### Crystals that contain germanium: maximum zone-centre phonon frequency without LO shift and minimum optical phonon frequency

Using UPET with PET-OMat-S, we calculated the maximum zone-centre phonon frequency without LO shift and minimum optical phonon frequency for 11 crystals that contain germanium. The table shows what came out.

| crystal | max. phonon at Γ, no LO shift (cm⁻¹) | min. optical phonon at Γ (cm⁻¹) |
|---|---|---|
| V4Si7Ge (C2) | 459.9 | 132.64 |
| PtIrSiGe (Pmn2_1) | 380.8 | 60.61 |
| Ru6SiGe2 (P-6) | 401.6 | 59.12 |
| Hf2GeSn (P3m1) | 179.0 | 46.74 |
| GeSnSe4 (I-4) | 269.3 | 41.99 |
| VCo2Ir2Ge (P-6m2) | 257.7 | −45.54 |
| Au2Ge2Se5 (P-3m1) | 176.1 | −70.57 |
| ZrCo6SiGe5 (P-6m2) | 387.4 | −83.46 |
| GeSnTe2 (P4/mmm) | 87.7 | −102.60 |
| ZrCo5PtGe6 (Cmm2) | 335.6 | −105.86 |
| WSi2GeO8 (P3m1) | 1191.1 | −145.91 |

We see no clear link between the maximum zone-centre phonon frequency without LO shift and the minimum optical phonon frequency among these crystals. A short word on reading the phonon frequencies below: where a value is negative, the frequency is in fact imaginary, which means the structure is unstable in this form.